# Distance to the site's neighbours, maximum gap near the Fermi level and change in volume per atom across point defects in crystals that contain iodine

This table holds distance to the site's neighbours, maximum gap near the Fermi level and change in volume per atom for 6 point defects in crystals that contain iodine, all calculated in the unnamed code at the rVV10 level.

\begin{tabular}{lrrrrr}
\hline
crystal & crystal structure & defect & mean distance to neighbours (Å) & max. gap near the Fermi level (eV) & change in volume (\%) \\
\hline
TlI & Cmcm & Se-doped, cell of 24 atoms & 3.3135 & 1.54 & -2.3 \\
Ga2SnI6 & R3 & Bi-doped, cell of 36 atoms & 3.2150 & 1.43 & 0.1 \\
Pb3I5Br & P3m1 & Te-doped, cell of 36 atoms & 3.1580 & 1.62 & -0.8 \\
GeSnI2Br2 & P2/m & Sb-doped, cell of 24 atoms & 3.0816 & 1.43 & 0.4 \\
ZrI2Cl2 & P2/c & Se-doped, cell of 30 atoms & 2.6982 & 1.39 & -0.2 \\
BiI & C2/m & S-doped, cell of 24 atoms & 2.6549 & 0.31 & -2.2 \\
\hline
\end{tabular}

As a rule, the maximum gap near the Fermi level is larger in crystals whose distance to the site's neighbours is larger. Se-doped TlI and Te-doped Pb3I5Br break the pattern. Distance to the site's neighbours: 3.3135 Å for Se-doped TlI, 3.1580 Å for Te-doped Pb3I5Br. Maximum gap near the Fermi level: 1.54 eV for Se-doped TlI, 1.62 eV for Te-doped Pb3I5Br, so the maximum gap near the Fermi level of Se-doped TlI is smaller. At the top of the distance to the site's neighbours range is Se-doped TlI with 3.3135 Å. At the bottom is S-doped BiI with 2.6549 Å.